Effective hole mass, effective electron mass and minimum direct gap for a set of crystals that contain indium

This table gives calculated values of effective hole mass, effective electron mass and minimum direct gap for 7 crystals that contain indium. The calculations were done with WC in SIESTA 5.4.2. These calculations start from crystal structures that had been relaxed with another method, namely PBE. The mean atomic mass is included for comparison. It follows from the formula rather than from the calculations.

| crystal | hole mass (mₑ) | electron mass (mₑ) | minimum direct gap (eV) | mean atomic mass (u) |
|---|---|---|---|---|
| AlIn5P6 (P-4m2) | 0.1 | 0.07 | 0.8 | 65.58 |
| Al6InAs6P (Imm2) | 0.2 | 0.37 | 1.2 | 54.09 |
| ScGaIn2N4 (P3m1) | 0.6 | 0.14 | 0.8 | 50.04 |
| YSc2In2N5 (R3m) | 0.4 | 0.53 | 1.7 | 47.85 |
| AlInCdO4 (R3m) | 2.9 | 0.20 | 1.0 | 45.46 |
| Sc4InN5 (C2/m) | 0.5 | 0.40 | 1.3 | 36.47 |
| KInH2O2 (Amm2) | 0.4 | 0.59 | 1.3 | 31.32 |

If we pick out the 3 crystals that contain aluminium, their average minimum direct gap is 1.0 eV. For the others, it is 1.3 eV. As a rule, crystals with a larger effective electron mass also have a larger minimum direct gap, though there are exceptions. Not every pair follows this. The minimum direct gap of KInH2O2 (1.3 eV) is smaller than that of YSc2In2N5 (1.7 eV), even though KInH2O2 has a larger effective electron mass, 0.59 mₑ against 0.53 mₑ.